Using the unnamed code with r2SCAN+D3(BJ)-ATM, we calculated the maximum zone-centre phonon frequency without LO shift and static permittivity of 12 crystals of two elements. The table summarizes the values. No calculation was needed for the mean atomic mass, since it follows from the formula.

| crystal | structure | mean atomic mass (u) | max. phonon at Γ, no LO shift (cm⁻¹) | static relative permittivity |
|---|---|---|---|---|
| CO2 | I-42d | 15 | 1114.3 | 6.14 |
| Si3N4 | P31c | 20 | 1043.6 | 7.68 |
| BaO2 | I4/mmm | 56 | 911.0 | 13.56 |
| GeO2 | Pbcn | 35 | 826.7 | 12.86 |
| BP | zinc blende | 21 | 825.6 | 8.83 |
| SnO2 | Pbcn | 50 | 749.5 | 11.61 |
| BSb | zinc blende | 66 | 603.1 | 11.34 |
| HgO | P3_221 | 108 | 594.0 | 10.25 |
| AlCl3 | C2/m | 33 | 449.1 | 5.37 |
| WS2 | P6_3/mmc | 83 | 442.6 | 10.61 |
| HfS2 | CdI2 type | 81 | 334.1 | 25.23 |
| CdCl2 | R-3m | 61 | 230.1 | 6.38 |

- At the upper end of the maximum zone-centre phonon frequency without LO shift values is CO2, with 1114.3 cm⁻¹. At the lower end is CdCl2, with 230.1 cm⁻¹.
- The maximum zone-centre phonon frequency without LO shift and the mean atomic mass mostly move in opposite directions. A crystal with a higher maximum zone-centre phonon frequency without LO shift usually has a lower mean atomic mass.
- One exception: HgO has a higher maximum zone-centre phonon frequency without LO shift than CdCl2 (594.0 cm⁻¹ against 230.1 cm⁻¹), while the mean atomic mass of HgO is higher (108 u against 61 u).
- Another exception is BaO2 compared with AlCl3. The maximum zone-centre phonon frequency without LO shift of BaO2 is higher, at 911.0 cm⁻¹ versus 449.1 cm⁻¹, but its mean atomic mass (56 u) is higher than that of AlCl3 (33 u).
- Two crystals with nearly equal maximum zone-centre phonon frequency without LO shift are AlCl3 (449.1 cm⁻¹) and WS2 (442.6 cm⁻¹). Their mean atomic mass still differs clearly: 33 u for AlCl3, 83 u for WS2.
- Splitting the table by whether the crystals contain oxygen gives 5 crystals with a mean maximum zone-centre phonon frequency without LO shift of 839.1 cm⁻¹, and a mean of 561.2 cm⁻¹ for the rest.